## Comparing crystals of space group P-1 that contain oxygen by band gap and formation energy

In this example, GPAW and PBE were used to calculate the band gap and formation energy for 15 crystals of space group P-1 that contain oxygen, and the results are collected in the table below. Only the mean atomic mass is not calculated here. It is simply derived from the formula of each crystal.

| crystal | mean atomic mass (u) | band gap (eV) | formation energy (eV/atom) |
|---|---|---|---|
| Na4SeO5 | 25.1 | 1.3 | -1.289 |
| RbInBP2HO9 | 27.9 | 4.1 | -2.058 |
| Na4TeO5 | 30.0 | 2.0 | -1.537 |
| ZrTi2NbO8 | 34.0 | 0.0 | -2.979 |
| Sr5P3O12 | 36.2 | 0.0 | -2.247 |
| Cd2B2O5 | 36.3 | 2.5 | -1.838 |
| HfSi2GeO8 | 36.3 | 2.5 | -2.422 |
| SiGeSn2O8 | 38.8 | 1.3 | -1.791 |
| HfSiGe2O8 | 40.0 | 2.1 | -2.198 |
| TaNb2VO8 | 45.5 | 0.0 | -2.550 |
| BiSbAs2O10 | 45.8 | 1.1 | -1.038 |
| Pb2B2O5 | 57.3 | 2.7 | -1.873 |
| Bi3PO7 | 70.0 | 2.2 | -1.354 |
| Bi3AsO7 | 74.0 | 2.0 | -1.183 |
| TaBi3O7 | 83.6 | 2.5 | -1.760 |

On average, the band gap is 3.1 eV for the 3 crystals that contain boron and 1.4 eV for the remaining ones. Comparing band gap and mean atomic mass in this table, no clear relation between the two appears. A general point about PBE: its band gaps are usually smaller than those found in measurements. Remember that some of these crystals exist only on paper, and calculations of this kind do not show whether all of them can be made.